The table below lists the density, shear modulus and volume per atom of 11 crystals that contain arsenic, all calculated with SevenNet-0 in SevenNet.

```
crystal	density (g/cm³)	shear modulus (GPa)	volume per atom (Å³)
AlIn2As3 (Cm)	4.846	21.20	27.5
Al3SbAs2 (I-4m2)	3.830	24.83	25.5
Al4Sb3As (R3m)	3.999	19.85	28.5
TaNbAsP (Pmm2)	9.262	59.45	17.0
Ta2V2Si4As3P (I4mm)	7.596	40.96	15.2
In2AsP (P3m1)	5.003	23.27	27.8
AlBSbAs (Pm)	4.736	27.31	20.6
AlAs (wurtzite)	3.588	33.87	23.6
Ti5SnAs6 (C2/m)	6.102	38.69	18.3
Cd2AsBr (P3m1)	4.712	4.87	33.4
Al2SbAs (P-4m2)	3.919	21.86	26.5
```

As a rule, though not without exceptions, a crystal with a higher shear modulus in this table has a smaller volume per atom. Not every crystal fits, though. TaNbAsP has a shear modulus of 59.45 GPa against 40.96 GPa for Ta2V2Si4As3P, but its volume per atom, at 17.0 Å³, is larger than the 15.2 Å³ of Ta2V2Si4As3P. Averaged over the 3 crystals that contain phosphorus, the shear modulus is 41.23 GPa. For the others it is 24.06 GPa.